The following table holds calculated longitudinal speed of sound, mean nearest-neighbour distance and bulk modulus for 9 crystals of three elements. We run all calculations with RPBE in VASP 6.6.1.

| crystal | structure | longitudinal speed of sound (km/s) | mean nearest-neighbour distance (Å) | bulk modulus (GPa) |
|---|---|---|---|---|
| ScAl3N4 | Pm-3m | 10.68 | 2.1218 | 218.34 |
| ScAlN2 | P4/mmm | 10.17 | 2.1795 | 202.03 |
| TiSnO4 | Cmmm | 7.46 | 2.0166 | 173.52 |
| WPN | P3m1 | 6.52 | 1.8549 | 238.83 |
| Al3As2P | I-4m2 | 6.30 | 2.4554 | 68.59 |
| Sc2TeO2 | I4/mmm | 5.22 | 2.3685 | 82.90 |
| Ga3BAs4 | P-43m | 5.12 | 2.3055 | 66.94 |
| Ga3AlAs4 | P-43m | 4.91 | 2.5055 | 57.67 |
| Zn2TeSe | P3m1 | 3.79 | 2.5717 | 42.76 |

The longitudinal speed of sound ranges from 3.79 km/s for Zn2TeSe to 10.68 km/s for ScAl3N4. Crystals with a higher longitudinal speed of sound mostly have a higher bulk modulus as well. The tendency does not hold for ScAlN2 and WPN. With 10.17 km/s against 6.52 km/s, ScAlN2 has the higher longitudinal speed of sound, yet its bulk modulus (202.03 GPa) is lower than that of WPN (238.83 GPa). Averaging the longitudinal speed of sound gives 9.12 km/s over the 3 crystals that contain nitrogen and 5.47 km/s over the others.